### Crystals that contain calcium: longitudinal speed of sound and elastic constant C13

The following table covers 15 crystals that contain calcium and gives their longitudinal speed of sound and elastic constant C13 as calculated with PBEsol in the unnamed plane-wave code.

```
crystal	structure	longitudinal speed of sound (km/s)	C13 (GPa)
Ba2CaTi3O9	P-3m1	7.75	104.56
CaRu4Sn6	I-42m	4.86	90.15
CaHfN2	I4_1/amd	6.08	84.12
CaPbO3	R-3	5.05	71.39
Ca2Ti2O5	P4/mmm	7.90	69.32
CaIr2O6	P-31m	4.57	67.37
Ca3MgO4	P4/mmm	8.24	63.24
Ca3Ag3SbP2	P-62m	4.71	41.92
CaLa2Se4	I-42d	4.31	36.91
Ca4Bi2O	I4/mmm	4.08	26.33
CaMg2Sb2	P-3m1	4.47	23.06
Ba2Ca3As2O2	I4/mmm	4.45	21.38
Ca2Sb	I4/mmm	4.48	19.09
Ca3La3Cd2	R-3m	2.95	17.97
Ca3La3Pb2	R-3m	3.30	13.29
```

At 104.56 GPa, the elastic constant C13 of Ba2CaTi3O9 is the highest in the set. Ca3La3Pb2 has the lowest, 13.29 GPa. A higher longitudinal speed of sound usually goes with a higher elastic constant C13 in this set. The trend fails for Ca3MgO4 against CaRu4Sn6: Ca3MgO4 leads in longitudinal speed of sound (8.24 km/s against 4.86 km/s), but its elastic constant C13 is lower (63.24 GPa against 90.15 GPa). Crystals that contain lanthanum, 3 in all, average 22.72 GPa in elastic constant C13, against 56.83 GPa for the remainder.